The table lists density, maximum zone-centre phonon frequency without LO shift, volume per atom and band gap for 7 crystals of three elements. All values were calculated with r2SCAN+D3(BJ)-ATM in the unnamed code.

```
crystal          structure  density (g/cm³)  max. phonon at Γ, no LO shift (cm⁻¹)  volume per atom (Å³)  band gap (eV)
Rb2PtCl6             Fm-3m             3.98                                 341.5                 26.81           2.08
AlAgSe2           P6_3/mmc             5.32                                 397.9                 22.84           1.35
AlAgS2            P6_3/mmc             4.26                                 500.4                 19.40           2.08
SrTiO3    cubic perovskite             5.14                                 540.1                 11.85           2.28
LaAlO3                R-3c             6.56                                 775.0                 10.83           4.38
ScAlO3                R-3c             4.26                                 779.1                  9.35           4.52
AlAgO2            P6_3/mmc             6.34                                 813.0                 10.93           1.92
```

Sorting by volume per atom roughly reverses the order by band gap. The crystals with a larger volume per atom mostly show a smaller band gap. The trend fails for Rb2PtCl6 and AlAgO2. By volume per atom, Rb2PtCl6 is ahead: 26.81 Å³ against 10.93 Å³. By band gap, the result is larger for Rb2PtCl6: 2.08 eV against 1.92 eV. Take AlAgO2 1.92 eV, AlAgS2 2.08 eV, AlAgSe2 1.35 eV. Only one element differs, each a row further down the same group. The band gap shows no steady trend. LaAlO3 and AlAgO2 match closely in volume per atom (10.83 Å³, 10.93 Å³). They part clearly in band gap (4.38 eV, 1.92 eV). At the top of the band gap range is ScAlO3, with 4.52 eV. At the bottom is AlAgSe2, with 1.35 eV.